### Effective hole mass and volume per atom of crystals that contain phosphorus

For 7 crystals that contain phosphorus, the table gives the effective hole mass and volume per atom as calculated with rev-vdW-DF2 in VASP 6.6.1. The mean atomic mass comes from the formula alone, not from the calculations.

| crystal | structure | hole mass (mₑ) | mean atomic mass (u) | volume per atom (Å³) |
|---|---|---|---|---|
| NaPO3 | R3m | 2.22 | 20.39 | 14.5 |
| B2PN | Pm | 1.28 | 16.65 | 12.3 |
| NiPO3 | C2/m | 3.08 | 27.53 | 10.7 |
| CdPTe3 | R-3 | 0.37 | 105.24 | 30.1 |
| SnPS3 | R-3 | 0.70 | 49.17 | 24.0 |
| Ga2PBr | P-6m2 | 0.84 | 62.58 | 29.9 |
| P2S3 | Pnma | 0.64 | 31.63 | 20.0 |

The volume per atom and the mean atomic mass tend to rise together. An exception: NaPO3, with a larger volume per atom than NiPO3 (14.5 Å³ against 10.7 Å³), has a mean atomic mass of 20.39 u, which is lower than the 27.53 u of NiPO3.